# Results for films with (111) faces: work function and density of states near the Fermi level

The table below lists work function and density of states near the Fermi level for 6 films with (111) faces, all calculated with PBE+D3(BJ) in GPAW 26.7.0. Before these calculations, the crystal structures were relaxed with a different method, PBEsol.

```
crystal       crystal structure                    film  work function (eV)  DOS within 0.2 eV of the Fermi level (states/eV per atom)
Au(111)                     fcc                  18.8 Å                 5.2                                                      0.290
Li2InCd(111)                  –  8 Å, In at the surface                 4.2                                                      0.433
Li2ZnCd(111)                  –  8 Å, Zn at the surface                 2.7                                                      0.473
In2Au(111)         antifluorite                  15.1 Å                 4.0                                                      0.406
Mg3Cd(111)           Cu3Au type                  12.7 Å                 3.9                                                      0.465
LiCd(111)                     –  8 Å, Cd at the surface                 4.0                                                      0.426
```

The density of states near the Fermi level runs from 0.290 states/eV per atom for Au(111) up to 0.473 states/eV per atom for Li2ZnCd(111). As a rule, crystals with a larger work function here have a lower density of states near the Fermi level, though not every pair follows it.

The tendency does not hold for Li2InCd(111) and In2Au(111). The work function is 4.2 eV for Li2InCd(111) and 4.0 eV for In2Au(111), while the density of states near the Fermi level is 0.433 states/eV per atom and 0.406 states/eV per atom respectively, so the density of states near the Fermi level of Li2InCd(111) is higher. A mean density of states near the Fermi level of 0.444 states/eV per atom holds for the 3 crystals that contain lithium, while the rest average 0.387 states/eV per atom.